# Results for crystals that contain bismuth: band gaps

This entry records band gaps of 7 crystals that contain bismuth. The values were calculated with PBEsol0, using the unnamed plane-wave code. These calculations used structures relaxed previously with PBE. The mean atomic mass was not calculated but followed from the formula.

| crystal | structure | band gap (eV) | mean atomic mass (u) |
|---|---|---|---|
| KBiTe2 | R-3m | 2.152 | 125.8 |
| Li2NbBiO6 | R3 | 3.383 | 41.2 |
| KBiO2 | R-3m | 2.447 | 70.0 |
| YAl2BiO6 | I-42m | 4.396 | 44.8 |
| KBiS2 | R-3m | 2.670 | 78.0 |
| LaLu2BiO6 | P-3m1 | 2.852 | 79.4 |
| LaSc2BiO6 | P-3m1 | 3.091 | 53.4 |

At the top of the range in band gap stood YAl2BiO6 with 4.396 eV, and at the bottom KBiTe2 with 2.152 eV. Where the band gap was larger, the mean atomic mass was mostly lower. Against this tendency, LaLu2BiO6 had a larger band gap than KBiO2 (2.852 eV and 2.447 eV) but a higher mean atomic mass (79.4 u and 70.0 u). Crystals that contain potassium, 3 in all, averaged 2.423 eV in band gap, against 3.430 eV for the remaining ones.